### Lattice parameter c and net spin moment per atom for a set of crystals of the WC type

This table contains 14 crystals of the WC type and their lattice parameter c and net spin moment per atom, each calculated with PBE in VASP.

```
crystal  c (Å)  net moment per atom (μB)
NiPt      4.25                      0.53
HfFe      3.93                      0.00
TiAu      4.55                      0.40
FePt      4.36                      1.57
FeNi      4.13                      1.61
TmSc      5.51                      0.26
AgRu      4.83                      0.49
LaTm      5.98                      0.56
FePd      4.33                      1.61
HfV       4.46                      0.61
FeCo      4.19                      2.04
NiCu      4.17                      0.09
TbTe      4.10                      3.13
NiPd      4.23                      0.55
```

In these data, the net spin moment per atom gives no clear indication of the lattice parameter c. The net spin moment per atom ranges from 0.00 μB for HfFe to 3.13 μB for TbTe.